### Crystals of two elements: calculated longitudinal speed of sound, volume per atom, Poisson's ratio and elastic constant C12

The table below summarises the longitudinal speed of sound, volume per atom, Poisson's ratio and elastic constant C12 of 12 crystals of two elements. All values were obtained from PET-OMat-S calculations performed in UPET.

| crystal | structure | longitudinal speed of sound (km/s) | volume per atom (Å³) | Poisson's ratio | C12 (GPa) |
|---|---|---|---|---|---|
| BaB6 | Pm-3m | 8.28 | 11.165 | 0.127 | 7.85 |
| Al2Ni | antifluorite | 6.17 | 15.238 | 0.343 | 82.34 |
| Nb5P6 | P6_3/mcm | 5.75 | 17.215 | 0.297 | 79.36 |
| Sc3Zn | Cu3Au type | 4.99 | 21.441 | 0.267 | 41.72 |
| ZrPd5 | F-43m | 4.79 | 16.613 | 0.334 | 124.36 |
| Cu7W | Fm-3m | 4.51 | 12.632 | 0.379 | 141.53 |
| Al2Pt | antifluorite | 4.51 | 17.629 | 0.428 | 122.65 |
| GeO2 | P3_221 | 4.30 | 14.391 | 0.205 | 18.31 |
| CuCl | zinc blende | 3.96 | 19.720 | 0.409 | 48.30 |
| MnAu | CsCl type | 3.35 | 16.566 | 0.378 | 100.04 |
| In2Au | antifluorite | 2.88 | 24.472 | 0.297 | 36.34 |
| La3Pb | Cu3Au type | 2.86 | 32.805 | 0.300 | 32.30 |

In broad terms, the Poisson's ratio tends to be higher where the elastic constant C12 is higher. One exception is ZrPd5 relative to CuCl. The elastic constant C12 is 124.36 GPa for ZrPd5 and 48.30 GPa for CuCl, but the Poisson's ratio of ZrPd5, 0.334, is lower than the 0.409 of CuCl.